## Calculated values of mean nearest-neighbour distance and electron affinity for films that contain nitrogen

The mean nearest-neighbour distance and electron affinity shown in the table for 19 films that contain nitrogen are not measured but computed, using PBEsol as implemented in Quantum ESPRESSO 7.5.

```
crystal          crystal structure                    film  mean nearest-neighbour distance (Å)  electron affinity (eV)
In4AsP2N(11-20)                R3m                   4.0 Å                                2.343                   3.809
Y2ScInN4(110)                 P4mm                   7.1 Å                                2.262                   2.517
YScInN3(110)                  I4mm                   9.4 Å                                2.233                   2.868
Ba3GaN3(0001)                    –  8 Å, Ga at the surface                                2.233                   2.364
In2PN(11-20)                   R3m                   5.7 Å                                2.216                   4.601
ScInN2(110)                      –  9 Å, Sc at the surface                                2.212                   3.770
InN(11-20)                wurtzite                   8.8 Å                                2.110                   5.004
ScGaInN3(11-20)               P3m1                   6.3 Å                                2.034                   4.540
GaInAsN(11-20)                P3m1                   3.8 Å                                2.030                   3.595
LiMgN(001)                    Pnma                   7.5 Å                                1.977                   2.647
Al2PN(11-20)                  P3m1                   6.9 Å                                1.964                   3.808
Sc2GaN3(10-10)               P-3m1                   5.4 Å                                1.958                   3.277
InAlN2(110)                  I-42d                  10.0 Å                                1.922                   4.369
AlGaInN3(100)                 P2_1                   4.9 Å                                1.907                   4.324
AlGa2N3(11-20)                P3m1                   7.9 Å                                1.873                   3.940
ZnSiN2(010)                 Pna2_1                  15.6 Å                                1.792                   3.490
LiSiNO(100)                 Pca2_1                  10.4 Å                                1.697                   2.432
B2PN(11-20)                    R3m                   5.8 Å                                1.573                   4.274
BN(11-20)                 wurtzite                   8.9 Å                                1.507                   2.908
```

Knowing the mean nearest-neighbour distance of a crystal in this table tells us little about its electron affinity, since the two are not related in any evident way. Ba3GaN3(0001) and In2PN(11-20) have nearly the same mean nearest-neighbour distance, 2.233 Å and 2.216 Å, yet their electron affinity differs clearly, at 2.364 eV and 4.601 eV respectively.